The following table gathers calculated volume per atom and density for 9 crystals of four elements. The calculations were performed in VASP at the PBE level. It should be borne in mind that the mean atomic mass follows from the formula rather than from the calculations.

| crystal | structure | volume per atom (Å³) | density (g/cm³) | mean atomic mass (u) |
|---|---|---|---|---|
| LiCoPO4 | R-3 | 11.468 | 3.327 | 23.0 |
| Al2GaInP4 | Cm | 22.134 | 3.399 | 45.3 |
| KIn2SbC | P4mm | 29.265 | 4.568 | 80.5 |
| Cd4Te2SeS | Pm | 31.959 | 5.299 | 102.0 |
| Zn8Te3Se3S2 | Pmm2 | 21.968 | 5.702 | 75.4 |
| GaInBN3 | P3m1 | 11.163 | 5.885 | 39.6 |
| HfTaV2Si4 | Pmmm | 14.942 | 7.969 | 71.7 |
| ZnW6SiTe6 | P-6 | 23.965 | 9.711 | 140.2 |
| Nb2WCN2 | Ima2 | 10.835 | 10.465 | 68.3 |

No crystal in the table exceeds Cd4Te2SeS in volume per atom (31.959 Å³), and none falls below Nb2WCN2 (10.835 Å³). The volume per atom and the mean atomic mass broadly rise together: where the one is larger, the other is usually higher as well. Compare LiCoPO4 with Nb2WCN2: the volume per atom is larger for LiCoPO4 (11.468 Å³, against 10.835 Å³), whereas the mean atomic mass is lower (23.0 u, against 68.3 u).